# Calculated net spin moment per atom and band gap of crystals that contain gadolinium

Here we look at 11 crystals that contain gadolinium. Their net spin moment per atom and band gap, as listed below, are results of calculations with HSE06, performed in the unnamed code. We should point out that the mean atomic mass is simply obtained from the formula and was not calculated.

| crystal | net moment per atom (μB) | band gap (eV) | mean atomic mass (u) |
|---|---|---|---|
| Gd2C (R-3m) | 5.13 | 0.000 | 108.84 |
| Gd2O3 (P-3m1) | 2.80 | 5.346 | 72.50 |
| Gd4BiSbO4 (P4/mmm) | 2.80 | 0.000 | 102.37 |
| Gd2SbO2 (I4/mmm) | 2.80 | 0.000 | 93.65 |
| Gd2BiO2 (I4/mmm) | 2.80 | 0.000 | 111.10 |
| Gd4BiSbO4 (Pmmn) | 2.80 | 0.000 | 102.37 |
| Gd3GaO6 (R3) | 2.10 | 5.395 | 63.75 |
| Gd3GaO6 (Cm) | 2.10 | 4.176 | 63.75 |
| GdGa3O6 (C2/m) | 0.70 | 4.390 | 46.24 |
| GdGa3O6 (R3) | 0.70 | 4.543 | 46.24 |
| GdY3Sc4O12 (Pm) | 0.35 | 6.300 | 39.79 |

The 3 crystals that contain antimony have a mean band gap of 0.000 eV, while the others have a mean of 3.769 eV. In most cases, a crystal whose mean atomic mass is higher has a band gap that is smaller. The trend does not hold for Gd2O3 and GdGa3O6 (C2/m). Although the mean atomic mass of Gd2O3 is higher (72.50 u compared with 46.24 u), its band gap of 5.346 eV is larger than the 4.390 eV of GdGa3O6 (C2/m). Another exception is found when Gd3GaO6 (R3) is compared with GdGa3O6 (R3). The mean atomic mass of Gd3GaO6 (R3) is higher, at 63.75 u compared with 46.24 u for GdGa3O6 (R3), but its band gap of 5.395 eV is larger than the value of 4.543 eV for GdGa3O6 (R3).

Not every crystal in this list is known to be makeable. Calculations of this kind cannot decide that, and some of these crystals exist only on paper.